Crystals of two elements: density, mean nearest-neighbour distance and minimum direct gap

Below are density, mean nearest-neighbour distance and minimum direct gap of 9 crystals of two elements, calculated with optB88-vdW using VASP. Mean atomic masses come straight from the formulas, not from the calculations.

\begin{tabular}{lrrrrr}
\hline
crystal & structure & density (g/cm³) & mean atomic mass (u) & mean nearest-neighbour distance (Å) & minimum direct gap (eV) \\
\hline
MoTe2 & R3m & 7.379 & 117 & 2.747 & 1.0 \\
Li2Se & antifluorite & 2.846 & 31 & 2.601 & 3.4 \\
CdS & wurtzite & 4.630 & 72 & 2.561 & 1.0 \\
ZnS & zinc blende & 4.037 & 49 & 2.352 & 2.0 \\
FeSi & P2\_13 & 6.278 & 42 & 2.280 & 0.2 \\
GaN & wurtzite & 5.946 & 42 & 1.964 & 1.8 \\
BSe & R-3m & 4.488 & 45 & 1.896 & 3.0 \\
V2O5 & P2\_1/m & 3.738 & 26 & 1.716 & 1.6 \\
BN & P-6m2 & 2.317 & 12 & 1.449 & 4.5 \\
\hline
\end{tabular}

Crystals with a higher density mostly have a smaller minimum direct gap. BSe and V2O5 go against this: BSe has the higher density of the two (4.488 g/cm³ against 3.738 g/cm³), yet its minimum direct gap is larger, 3.0 eV against 1.6 eV. BN and FeSi mark the two ends of the range in minimum direct gap, with 4.5 eV and 0.2 eV.